The table below lists the minimum direct gaps of 17 crystals that contain tellurium, calculated with PBE in CP2K 2026.2. The mean atomic mass needs no calculation, since it follows from the formula alone.

```
crystal	minimum direct gap (eV)	mean atomic mass (u)
MoTeSO9 (Amm2)	0.52	33
Mg5Te3Se2 (R3m)	1.71	66
Ga2TeS2 (I4_1md)	2.00	66
SrPb2TeO6 (Fm-3m)	2.16	73
Mg3ZnTe4 (P-43m)	1.77	81
MgZnTe2 (P-4m2)	1.30	86
MgZn2Te3 (P3m1)	1.23	90
Ba4In2Te2S5 (P4/mbm)	2.04	92
K2LaScTe4 (C2/m)	1.18	97
GeSnTeSe (P1)	0.22	99
Zn3PbTe2Se2 (R3m)	0.16	102
SnPTe3 (P2_1/c)	0.51	106
CaZrAg2Te4 (Cmm2)	0.23	107
Cd8Te5Se3 (Pm)	0.23	111
Sb2Te2Se (Cm)	0.21	116
Sn2Pb3Te3Se2 (I4mm)	0.34	140
Pb4TeSe3 (R-3m)	0.54	149
```

The largest minimum direct gap here is that of SrPb2TeO6, 2.16 eV, and the smallest is found for Zn3PbTe2Se2, 0.16 eV. On the whole, the mean atomic mass is lower where the minimum direct gap is larger.

Compare Ba4In2Te2S5 with MoTeSO9: Ba4In2Te2S5 has the larger minimum direct gap (2.04 eV against 0.52 eV) but the higher mean atomic mass (92 u against 33 u). Another pair that breaks the pattern is Pb4TeSe3 and GeSnTeSe. Although Pb4TeSe3 has the larger minimum direct gap, at 0.54 eV compared with 0.22 eV, its mean atomic mass of 149 u is higher than that of GeSnTeSe, which is 99 u.